**Computed values of volume per atom and bulk modulus for crystals that contain niobium**

Below are 11 crystals that contain niobium with their volume per atom and bulk modulus. All values are calculated, with optB88-vdW in CP2K 2026.2.

| crystal | structure | volume per atom (Å³) | bulk modulus (GPa) |
|---|---|---|---|
| NbMoN2 | P-6m2 | 10.725 | 324.34 |
| NbN | rock salt | 10.972 | 306.37 |
| TaNbC2 | P4/mmm | 11.301 | 311.22 |
| NbP | I4_1md | 16.205 | 183.32 |
| NbWMo6 | Pmmm | 16.220 | 253.40 |
| NbP | WC type | 16.310 | 179.94 |
| NbMo3 | P4/mmm | 16.462 | 237.02 |
| Nb3Ge | Pm-3n | 17.326 | 169.33 |
| TaNb | CsCl type | 18.102 | 182.32 |
| NbWMo2S8 | P-6m2 | 18.560 | 60.92 |
| NbWTe2Se2 | P3m1 | 25.084 | 40.29 |

The volume per atom and the bulk modulus tend to move in opposite directions, with some exceptions. The tendency does not hold for TaNbC2 and NbN. The volume per atom of TaNbC2 is larger (11.301 Å³ against 10.972 Å³), but its bulk modulus (311.22 GPa) is higher than that of NbN (306.37 GPa).